Here are the calculated mean nearest-neighbour distance and density of states near the Fermi level of 8 crystals that contain gallium. Method: SCAN, run in VASP.

```
crystal   structure  mean nearest-neighbour distance (Å)  DOS within 0.2 eV of the Fermi level (states/eV per atom)
GaPb3      P6_3/mmc                                 3.33                                                      0.525
GaPb      CsCl type                                 3.19                                                      0.444
GaIn      CsCl type                                 3.07                                                      0.412
GaAu3    Cu3Au type                                 2.87                                                      0.342
GaAu         P4/nmm                                 2.53                                                      0.269
AlGaNi2     Heusler                                 2.47                                                      0.408
GaN         WC type                                 2.15                                                      0.188
GaH2F        P4/mmm                                 1.76                                                      0.051
```

Crystals with a higher density of states near the Fermi level mostly have a larger mean nearest-neighbour distance as well. AlGaNi2 is an exception. Its density of states near the Fermi level is higher than that of GaAu3 (0.408 states/eV per atom against 0.342 states/eV per atom), but its mean nearest-neighbour distance is smaller (2.47 Å against 2.87 Å). The density of states near the Fermi level is highest for GaPb3, with 0.525 states/eV per atom, and lowest for GaH2F, with 0.051 states/eV per atom.